The table lists the band gap and maximum zone-centre phonon frequency without LO shift of 12 crystals of four elements. All values were calculated with PBE in VASP.

```
crystal     structure  band gap (eV)  max. phonon at Γ, no LO shift (cm⁻¹)
K2Mg2BiSb        P4mm          0.784                                 250.3
TiAlWMo         F-43m          0.000                                 325.6
SrCdPCl          Pmm2          0.000                                 286.8
SrBIF4          F-43m          4.439                                 986.7
Al3SbAs2P2       Fmm2          0.000                                 422.5
TiTaGaO6       P4_2nm          1.786                                 808.1
Ca2Zn2SeS3       P3m1          1.569                                 333.2
Ca3Ag3SbP2        P-6          0.000                                 228.2
GaInCu2O4        P2/m          0.404                                 647.7
AlInSbAs          R3m          0.000                                 333.3
Ca2TaAlO6      P4/mmm          1.721                                 790.3
ZnGaS2Cl         P2/m          0.852                                 373.6
```

The band gap tends to follow the maximum zone-centre phonon frequency without LO shift. It is mostly larger where the maximum zone-centre phonon frequency without LO shift is higher. Al3SbAs2P2 and K2Mg2BiSb break the tendency. With 422.5 cm⁻¹, the maximum zone-centre phonon frequency without LO shift of Al3SbAs2P2 is higher than the 250.3 cm⁻¹ of K2Mg2BiSb. Its band gap, 0.000 eV, is smaller than the 0.784 eV of K2Mg2BiSb. 3 crystals in the table contain oxygen. Their mean maximum zone-centre phonon frequency without LO shift is 748.7 cm⁻¹. The others average 393.4 cm⁻¹. In maximum zone-centre phonon frequency without LO shift, SrBIF4 leads the table with 986.7 cm⁻¹. Ca3Ag3SbP2 comes last with 228.2 cm⁻¹.